### Films that contain sulfur and their mean nearest-neighbour distance, surface energy and minimum direct gap

We consider 10 films that contain sulfur. Their mean nearest-neighbour distance, surface energy and minimum direct gap were calculated with Quantum ESPRESSO 7.5 at the PBEsol level and are listed below.

\begin{tabular}{lrrrrr}
\hline
crystal & crystal structure & film & mean nearest-neighbour distance (Å) & surface energy (J/m²) & minimum direct gap (eV) \\
\hline
BaS(110) & rock salt & 6.7 Å & 3.0969 & 0.786 & 1.179 \\
PbS(001) & rock salt & 8.9 Å & 2.8563 & 0.309 & 0.879 \\
Pb2SeS(11-20) & R-3m & 8.5 Å & 2.7580 & 0.359 & 1.208 \\
Rb2S3(100) & Cmc2\_1 & 11.0 Å & 2.5452 & 0.237 & 1.377 \\
CdPbS2(11-20) & R-3m & 4.0 Å & 2.5384 & 0.273 & 2.251 \\
Cd5TeSe2S2(100) & I-4m2 & 4.3 Å & 2.5190 & 0.290 & 1.582 \\
CdS(110) & zinc blende & 10.3 Å & 2.4834 & 0.433 & 1.517 \\
AgPS3(010) & C2/m & 6.7 Å & 2.1005 & 0.201 & 1.859 \\
CsSO2F(010) & Pnma & 6.3 Å & 1.8627 & 0.156 & 4.413 \\
PbSO3(010) & P2\_1/m & 10.6 Å & 1.7258 & 0.355 & 3.083 \\
\hline
\end{tabular}

The minimum direct gap and the mean nearest-neighbour distance tend to move in opposite directions: where the minimum direct gap is larger, the mean nearest-neighbour distance is usually smaller. Compare CdPbS2(11-20) with CdS(110). The minimum direct gap is larger for CdPbS2(11-20) (2.251 eV, against 1.517 eV), while the mean nearest-neighbour distance of CdPbS2(11-20) is larger (2.5384 Å, against 2.4834 Å). Of the crystals listed, CsSO2F(010) has the largest minimum direct gap, 4.413 eV, and PbS(001) the smallest, 0.879 eV.